# Computed minimum direct gap and mean nearest-neighbour distance across films with (100) faces

Each of the 18 films with (100) faces in the table was calculated with r2SCAN in the unnamed code, and the rows give the resulting minimum direct gap and mean nearest-neighbour distance.

```
crystal         crystal structure    film  minimum direct gap (eV)  mean nearest-neighbour distance (Å)
Sc2O3(100)                   C2/m  22.5 Å                      4.3                                 2.04
Al4GaSb5(100)                Imm2   6.5 Å                      0.5                                 2.66
KNa2AsO4(100)               I-42m  11.5 Å                      4.0                                 1.96
SrCaTi2O6(100)              I-42m   8.2 Å                      2.9                                 1.98
YTaO4(100)                   P2_1  10.2 Å                      3.5                                 2.00
InAg2BS4(100)                 I-4  11.1 Å                      1.7                                 2.13
Li3SbO4(100)               I4/mmm  10.4 Å                      2.5                                 1.97
AlCu2BS4(100)                 I-4   7.6 Å                      1.7                                 2.02
InAgS2(100)                Pna2_1  10.5 Å                      1.2                                 2.44
ThSO(100)                  P4/nmm   7.9 Å                      2.6                                 2.48
CO2(100)                 P4_12_12   9.9 Å                      5.5                                 1.31
CoP2(100)                  P2_1/c  10.1 Å                      0.2                                 2.17
Y4ScAs5(100)                 I4/m   9.0 Å                      0.6                                 2.76
Al2In2S5O(100)                 C2  18.1 Å                      1.3                                 2.23
Ta2O5(100)                   Cmmm   7.7 Å                      3.7                                 1.89
CsRbO2(100)                  Imm2   4.2 Å                      1.5                                 2.10
KAg2AsO4(100)               I-42m  11.8 Å                      1.0                                 1.97
LaZnPO(100)                P4/nmm   8.0 Å                      1.6                                 2.33
```

Crystals with a larger mean nearest-neighbour distance tend to have a smaller minimum direct gap. ThSO(100) and KAg2AsO4(100) go against this tendency: ThSO(100) has the larger mean nearest-neighbour distance (2.48 Å against 1.97 Å), yet its minimum direct gap is larger, 2.6 eV against 1.0 eV. With a mean nearest-neighbour distance of 1.96 Å for KNa2AsO4(100) and 1.97 Å for KAg2AsO4(100), the two crystals are almost alike in this respect, yet their minimum direct gap differs markedly, 4.0 eV compared with 1.0 eV. Of all crystals in the table, Y4ScAs5(100) has the largest mean nearest-neighbour distance, at 2.76 Å, and CO2(100) the smallest, at 1.31 Å.